This table gives the defect formation energy and gap between filled and empty levels of 7 point defects in crystals that contain zinc. All values were calculated with PBE using CP2K 2026.2.

```
crystal      crystal structure                                                      defect  defect formation energy (eV)  gap between filled and empty levels (eV)
Y3ZnTlP4                 P-43m                                Zn vacancy, cell of 35 atoms                           2.8                                     0.000
ZnGeAs2                  I-42d                            O interstitial, cell of 33 atoms                          -0.9                                     0.042
ZnCdTe2                   P3m1                           Te interstitial, cell of 37 atoms                           1.6                                     0.396
Zn3CdTe2SeS                 Cm                         Se-on-Te antisite, cell of 32 atoms                          -0.5                                     0.646
ZnSe               zinc blende                            O interstitial, cell of 33 atoms                           0.4                                     1.072
ZnSn2O3                      –  O vacancy (next to 1 Sn and 3 Zn), sheet, cell of 35 atoms                           3.2                                     1.810
MgZnO2                    R-3m                         Mg-on-Zn antisite, cell of 32 atoms                          -2.9                                     2.226
```

The gap between filled and empty levels and the defect formation energy do not appear to be related in any clear way here. The O vacancy in ZnSn2O3 has the highest defect formation energy in the table, at 3.2 eV, while the lowest defect formation energy, -2.9 eV, belongs to the Mg-on-Zn antisite in MgZnO2.

The defect energies are for neutral defects, taking the pure elements as the source and sink of exchanged atoms.